Table of maximum atomic spin moment and density of states near the Fermi level: crystals that contain lead

Using FLEUR MaX-R8.1, the maximum atomic spin moment and density of states near the Fermi level of 10 crystals that contain lead were calculated with PBE. The results are set out in the table below. The geometries were not relaxed with the method used here but beforehand with PBEsol.

```
crystal                    max. spin moment of an atom (μB)  DOS within 0.2 eV of the Fermi level (states/eV per atom)
MnAl2RePb2 (P-4m2)                                     2.82                                                      0.365
Fe2Co4GePb (P4/mmm)                                    2.77                                                      0.680
FePbO3 (cubic perovskite)                              2.74                                                      0.291
Mn3Fe3Pb2 (P-6m2)                                      1.99                                                      0.761
ZrRuPb2O6 (I4/m)                                       1.22                                                      0.283
RuSnPb2O6 (I4/m)                                       1.18                                                      0.446
RuSnPb2O6 (C2/m)                                       1.17                                                      0.444
Ti2Fe4PbC (R-3m)                                       0.97                                                      0.912
RuPbO3 (cubic perovskite)                              0.90                                                      0.543
V2SnPbO6 (Fm-3m)                                       0.30                                                      0.350
```

There is no obvious connection here between density of states near the Fermi level and maximum atomic spin moment.